This table covers 13 point defects in crystals that contain selenium. For each of them it gives the defect formation energy and outward shift of the neighbours. The values come from PET-OMat-S calculations run in UPET.

| crystal | crystal structure | defect | defect formation energy (eV) | mean outward shift of neighbours (Å) |
|---|---|---|---|---|
| LaSe | rock salt | Se vacancy, cell of 31 atoms | 4.52 | 0.04 |
| Sn3PbSe4 | Pm-3m | Se-on-Pb antisite, cell of 32 atoms | 2.34 | −0.10 |
| MgCdHgSe3 | P3m1 | Hg-on-Mg antisite, cell of 24 atoms | 2.14 | 0.09 |
| Pb4TeSe3 | R-3m | Se vacancy (site 1 of 2), cell of 31 atoms | 2.14 | −0.04 |
| Ga4FeAgSe8 | C2 | Se vacancy (site 2 of 4), cell of 27 atoms | 1.86 | 0.61 |
| GeAsSe | – | As vacancy, sheet, cell of 23 atoms | 1.29 | −0.01 |
| MnSe2 | Pa-3 | Mn vacancy, cell of 23 atoms | 0.52 | 0.08 |
| Zn4Te3Se | Amm2 | Te-on-Se antisite, cell of 32 atoms | 0.33 | 0.13 |
| Al3GaIn4Se12 | R3 | Ga-on-In antisite (site 2 of 4), cell of 40 atoms | 0.22 | −0.10 |
| ZnCdSe2 | P-4m2 | Cd-on-Zn antisite, +3% biaxial strain in the (001) plane, cell of 32 atoms | 0.13 | 0.16 |
| Pb4Se3S | Pmmm | S-on-Se antisite (site 1 of 2), cell of 32 atoms | 0.04 | −0.05 |
| ZnBeSe2 | P3m1 | Be-on-Zn antisite, cell of 36 atoms | −0.28 | −0.16 |
| Mg3ZnSe4 | R-3m | Mg-on-Zn antisite, cell of 32 atoms | −1.73 | 0.03 |

The highest defect formation energy in the table belongs to the Se vacancy in LaSe, with 4.52 eV. The lowest belongs to the Mg-on-Zn antisite in Mg3ZnSe4, with −1.73 eV. No clear tendency links the defect formation energy to the outward shift of the neighbours here. The defects are neutral. Their energies refer to atoms exchanged with the pure elements.